## Mean nearest-neighbour distance and minimum optical phonon frequency computed for crystals that contain cadmium

The table below gives the mean nearest-neighbour distance and minimum optical phonon frequency of 11 crystals that contain cadmium. All values come from rev-vdW-DF2 calculations carried out in VASP 6.6.1.

```
crystal   structure  mean nearest-neighbour distance (Å)  min. optical phonon at Γ (cm⁻¹)
CdO          P4/nmm                                2.274                           -220.6
CdCuO2       P4/mmm                                2.071                           -185.7
CdSnBiSb       Pmm2                                3.053                            -25.8
CdSn3O4        P4mm                                2.230                             20.4
Cd3H4O5       P-3m1                                1.431                             27.4
Cd2PI          P3m1                                2.621                             31.6
CdPbBr4        P2/m                                2.863                             32.1
CdI2      CdI2 type                                3.011                             55.9
CdGeO2         P4mm                                2.118                             77.7
MgCdO2       P4/nmm                                2.126                             79.6
CdSnO2         P4mm                                2.224                            111.6
```

The mean nearest-neighbour distance does not follow the minimum optical phonon frequency in any evident way here. In the table, a negative frequency denotes an imaginary one, and an imaginary frequency indicates that the structure is not stable in this form.